Computed outward shift of the neighbours, maximum shift of a host atom, maximum atomic spin moment and defect formation energy of point defects in crystals that contain aluminium

For 11 point defects in crystals that contain aluminium, the outward shift of the neighbours, maximum shift of a host atom, maximum atomic spin moment and defect formation energy given below were computed with VASP 6.6.1 at the PBE level.

\begin{tabular}{lrrrrrr}
\hline
crystal & crystal structure & defect & mean outward shift of neighbours (Å) & max. shift of a host atom (Å) & max. spin moment of an atom (μB) & defect formation energy (eV) \\
\hline
TiAl5CoMo & P4/mmm & Co-on-Al antisite (next to 8 Al and 4 Mo), cell of 32 atoms & -0.03 & 0.07 & 1.598 & 1.0 \\
VAlAg2O4 & P-3m1 & Ag vacancy, cell of 31 atoms & 0.11 & 0.19 & 1.565 & -0.3 \\
Al3PN2 & Imm2 & N vacancy, cell of 29 atoms & 0.02 & 0.20 & 0.056 & 4.5 \\
AlGa5N6 & Cm & Ga vacancy (site 1 of 5), cell of 23 atoms & 0.18 & 0.20 & 0.484 & 6.9 \\
Al2GaIn3N6 & Cm & In vacancy (site 1 of 3), cell of 35 atoms & 0.11 & 0.21 & 0.436 & 5.9 \\
AlN & zinc blende & Al vacancy, cell of 31 atoms & 0.21 & 0.21 & 0.424 & 9.0 \\
ScAlO3 & R3c & Sc vacancy, cell of 39 atoms & 0.17 & 0.22 & 0.399 & 12.5 \\
AlInCdO4 & R3m & Al vacancy, cell of 27 atoms & 0.21 & 0.25 & 0.456 & 11.2 \\
LuAl3O6 & R3 & Al vacancy (site 2 of 3), cell of 39 atoms & 0.22 & 0.32 & 0.310 & 11.1 \\
Al2Ga4P3N3 & P3m1 & P-on-Ga antisite (site 2 of 4), cell of 36 atoms & 0.15 & 0.71 & 0.017 & 0.7 \\
Hf2VAlO8 & I-4 & O vacancy (next to 1 Al), cell of 23 atoms & 0.69 & 0.71 & 0.946 & 4.0 \\
\hline
\end{tabular}

The outward shift of the neighbours generally follows the maximum shift of a host atom, being larger in crystals whose maximum shift of a host atom is larger. This tendency is not without exceptions. Although the P-on-Ga antisite in Al2Ga4P3N3 has the larger maximum shift of a host atom (0.71 Å against 0.21 Å for the Al vacancy in AlN), its outward shift of the neighbours of 0.15 Å is smaller than that of the Al vacancy in AlN, 0.21 Å.

Likewise, the In vacancy in Al2GaIn3N6 does not follow the trend when compared with the Ga vacancy in AlGa5N6: its maximum shift of a host atom is larger (0.21 Å against 0.20 Å), whereas its outward shift of the neighbours, at 0.11 Å, is smaller than the 0.18 Å of the Ga vacancy in AlGa5N6. The 5 crystals that contain oxygen have a mean outward shift of the neighbours of 0.28 Å, compared with 0.11 Å for the remaining entries.

Defect energies are reported for neutral defects, with atoms exchanged against the pure elements.